We calculated the density and mean nearest-neighbour distance of 9 crystals with the half-Heusler structure with PBEsol, using VASP, and collected the results in this table. The mean atomic mass isn't a calculated result. It follows directly from the formula.

| crystal | mean atomic mass (u) | density (g/cm³) | mean nearest-neighbour distance (Å) |
|---|---|---|---|
| NiReSb | 122.2 | 12.33 | 2.52 |
| NiReAs | 106.6 | 12.08 | 2.43 |
| NiReP | 92.0 | 11.27 | 2.36 |
| HfAlAu | 134.1 | 11.17 | 2.69 |
| MnAuSb | 124.6 | 9.74 | 2.75 |
| LiGaAu | 91.2 | 8.38 | 2.60 |
| TiPdGe | 75.6 | 7.40 | 2.55 |
| AlCoGe | 52.8 | 6.13 | 2.41 |
| CaHF | 20.0 | 2.54 | 2.34 |

The highest density in the table belongs to NiReSb, at 12.33 g/cm³, and the lowest density belongs to CaHF, at 2.54 g/cm³. The mean atomic mass and the density mostly move together, so a higher mean atomic mass usually means a higher density. Not every pair fits. The mean atomic mass of HfAlAu is higher than that of NiReSb (134.1 u against 122.2 u), and still the density of HfAlAu is lower (11.17 g/cm³ against 12.33 g/cm³). The density of HfAlAu is lower than that of NiReSb, even though its atoms are heavier. The reason is that they take up more room: 19.95 Å³ per atom against 16.45 Å³. Since density is the mean atomic mass divided by the volume per atom, the extra volume more than cancels the extra mass. MnAuSb and NiReAs also go against the trend. MnAuSb has the higher mean atomic mass (124.6 u against 106.6 u), yet its density is lower (9.74 g/cm³ against 12.08 g/cm³). The volume per atom explains why MnAuSb is less dense than NiReAs despite its heavier atoms: 21.24 Å³ for MnAuSb against 14.66 Å³ for NiReAs. With density equal to mean atomic mass over volume per atom, the extra room wins out over the higher mass.